# Maximum zone-centre phonon frequency without LO shift, minimum optical phonon frequency and mean nearest-neighbour distance across crystals of space group Fd-3m

For this table we took 10 crystals of space group Fd-3m and ran LDA calculations in SIESTA 5.4.2 to get their maximum zone-centre phonon frequency without LO shift, minimum optical phonon frequency and mean nearest-neighbour distance.

| crystal | max. phonon at Γ, no LO shift (cm⁻¹) | min. optical phonon at Γ (cm⁻¹) | mean nearest-neighbour distance (Å) |
|---|---|---|---|
| Co3N4 | 800.0 | 79.45 | 1.804 |
| SnSe2 | 235.1 | 37.81 | 2.717 |
| LiAl | 392.5 | 284.80 | 2.712 |
| SiO2 | 1183.4 | -82.69 | 1.606 |
| LiZn | 473.3 | 181.28 | 2.558 |
| LiCd | 374.4 | 139.77 | 2.801 |
| LiGa | 394.2 | 186.94 | 2.633 |
| Ir | 336.6 | -134.30 | 2.653 |
| AlCu | 342.2 | 136.71 | 2.561 |
| AlAu | 221.2 | 81.49 | 2.778 |

As a tendency rather than a strict rule, the crystals with the larger mean nearest-neighbour distances had the lower maximum zone-centre phonon frequencies without LO shift. One exception was LiAl against AlCu. LiAl had the larger mean nearest-neighbour distance (2.712 Å against 2.561 Å), yet its maximum zone-centre phonon frequency without LO shift was higher, 392.5 cm⁻¹ against 342.2 cm⁻¹. LiCd and SnSe2 broke the pattern too: LiCd had the larger mean nearest-neighbour distance, 2.801 Å against 2.717 Å, yet its maximum zone-centre phonon frequency without LO shift was higher, 374.4 cm⁻¹ against 235.1 cm⁻¹. Looking down the mean nearest-neighbour distance column, LiCd came out on top with 2.801 Å, while SiO2 was at the other end with 1.606 Å. As we went through the phonon table, we read each negative frequency as an imaginary one. That pointed to a structure that was not stable in this form.